Exercise: Young's modulus, mean nearest-neighbour distance, longitudinal speed of sound and maximum zone-centre phonon frequency without LO shift for a set of crystals that contain tin

Consider the following 10 crystals that contain tin. Their Young's modulus, mean nearest-neighbour distance, longitudinal speed of sound and maximum zone-centre phonon frequency without LO shift were calculated using UPET at the PET-MAD-S 1.6 level, and the results are given in the table.

| crystal | structure | Young's modulus (GPa) | mean nearest-neighbour distance (Å) | longitudinal speed of sound (km/s) | max. phonon at Γ, no LO shift (cm⁻¹) |
|---|---|---|---|---|---|
| Si5GeSnC5 | Pm | 300 | 1.955 | 8.8 | 810.22 |
| SiSn | wurtzite | 76 | 2.609 | 4.7 | 339.89 |
| Al2Sn | CdI2 type | 18 | 2.876 | 3.9 | 295.19 |
| Ge4Sn | I-4m2 | 79 | 2.531 | 4.3 | 269.55 |
| Cu3AuSn4 | Pmma | 74 | 2.653 | 3.6 | 234.59 |
| CuAu3Sn4 | P2/m | 61 | 2.743 | 3.2 | 190.95 |
| Ge3SnSe4 | C2/m | 80 | 2.764 | 4.1 | 173.28 |
| LaPd2Sn | P4/mmm | 45 | 3.045 | 3.4 | 148.94 |
| Ge4Sn3Te7 | C2/m | 66 | 2.990 | 3.5 | 143.31 |
| CdHg2SnTe4 | Pmmm | 51 | 3.059 | 3.0 | 115.79 |

As a general tendency, where the mean nearest-neighbour distance is larger, the Young's modulus is lower. This does not hold for every pair. Although the mean nearest-neighbour distance of Ge3SnSe4 (2.764 Å) is larger than that of SiSn (2.609 Å), the Young's modulus of Ge3SnSe4 is higher: 80 GPa against 76 GPa.